## Computed values of mean nearest-neighbour distance, surface energy and work function for films with (001) faces that contain selenium

For 9 films with (001) faces that contain selenium, the mean nearest-neighbour distance, surface energy and work function were calculated with r2SCAN, using the unnamed code. The results are given in the table below.

| crystal | crystal structure | film | mean nearest-neighbour distance (Å) | surface energy (J/m²) | work function (eV) |
|---|---|---|---|---|---|
| IrSnSe(001) | P2_1/c | 8.9 Å | 2.4794 | 1.048 | 4.81 |
| TiSe(001) | Pnma | 15.7 Å | 2.5373 | 1.130 | 3.94 |
| NbPSe(001) | Immm | 12.4 Å | 2.5364 | 1.051 | 5.14 |
| ThBiSe(001) | P4/nmm | 8.7 Å | 3.1717 | 0.681 | 3.27 |
| Ta4InTe4Se4(001) | F-43m | 5.6 Å | 2.6187 | 0.321 | 4.68 |
| CuPSe(001) | Pnma | 5.4 Å | 2.1767 | 0.970 | 4.93 |
| Ni3Se4(001) | C2/m | 15.8 Å | 2.3470 | 0.929 | 5.39 |
| CsSeO4(001) | I4_1/amd | 7.3 Å | 1.8824 | 0.124 | 7.53 |
| PdSe2(001) | Pa-3 | 12.7 Å | 2.4510 | 0.271 | 5.01 |

Crystals with a larger work function tend to have a smaller mean nearest-neighbour distance. The tendency does not hold for every pair. For NbPSe(001), the work function is larger than for CuPSe(001) (5.14 eV and 4.93 eV), but the mean nearest-neighbour distance is larger (2.5364 Å and 2.1767 Å). Of all crystals listed, CsSeO4(001) has the largest work function (7.53 eV), while ThBiSe(001) has the smallest (3.27 eV).